The values in this table are energy above the bulk, mean nearest-neighbour distance, band gap and layer spacing for 8 sheets that contain nitrogen, calculated in the unnamed plane-wave code at the PBE+D3(BJ) level.

```
crystal           form  energy above the bulk (J/m²)  mean nearest-neighbour distance (Å)  band gap (eV)  layer spacing (Å)
Ti2BrN2Cl     2 layers                           0.3                                2.174           0.20               8.02
ZrTiTe2N      3 layers                           0.6                                2.475           0.00               9.83
Ti4BrN4Cl3    2 layers                           0.3                                2.160           0.39               7.93
Zr2TiSnN4Cl4  3 layers                           0.3                                2.201           1.32               8.04
SiPbN2        2 layers                           0.6                                1.891           0.00               7.23
BiSbN2F2      2 layers                           0.5                                2.096           1.85               5.90
Zn2NCl        3 layers                           0.4                                2.051           0.00               6.47
HfBrN         3 layers                           0.3                                2.333           2.11               8.63
```

The largest mean nearest-neighbour distance in the table belongs to ZrTiTe2N (2.475 Å), and the smallest to SiPbN2 (1.891 Å). The layer spacing and the mean nearest-neighbour distance broadly move together here. A larger layer spacing usually means a larger mean nearest-neighbour distance, though not in every case. The trend does not hold everywhere. SiPbN2 has a larger layer spacing than BiSbN2F2 (7.23 Å vs. 5.90 Å), and still its mean nearest-neighbour distance (1.891 Å) is smaller than that of BiSbN2F2 (2.096 Å).